The table lists the calculated mean nearest-neighbour distance and density of 11 crystals of four elements, obtained at the PET-OMAD-S level with UPET 0.3.1. No calculation was needed for the mean atomic mass, which followed from each formula.

```
crystal              mean nearest-neighbour distance (Å)  density (g/cm³)  mean atomic mass (u)
V2AlGaO8 (P-1)                                     1.790             4.76                    27
YAl2GaN4 (Cmmm)                                    2.117             5.46                    34
K2TaNbO6 (Imm2)                                    2.114             5.85                    45
Sr3CaZn2N4 (Amm2)                                  2.081             4.55                    49
Na2In2GeS6 (Cc)                                    2.405             3.22                    49
AlGaSbN (Pmm2)                                     2.136             5.29                    58
Li4In2CdPd (R3m)                                   2.729             5.81                    60
HfNb2Mo3N6 (P3m1)                                  2.189             9.83                    61
MgNi2AgGe2 (Pmn2_1)                                2.475             7.47                    66
InCuSeS (P3m1)                                     2.371             5.32                    72
ZnPb2TeS2 (I4mm)                                   2.697             6.77                   112
```

Where the mean atomic mass was higher, the mean nearest-neighbour distance was usually larger too. The tendency did not hold for InCuSeS and Li4In2CdPd. Although InCuSeS had the higher mean atomic mass, 72 u against 60 u, its mean nearest-neighbour distance was smaller (2.371 Å against 2.729 Å). The expected order also failed to hold for Sr3CaZn2N4 and YAl2GaN4. It was Sr3CaZn2N4 that had the higher mean atomic mass, 49 u against 34 u, but the mean nearest-neighbour distance of Sr3CaZn2N4 was smaller, 2.081 Å against 2.117 Å for YAl2GaN4. At one end of the range was Li4In2CdPd, with a mean nearest-neighbour distance of 2.729 Å. At the other was V2AlGaO8, with 1.790 Å.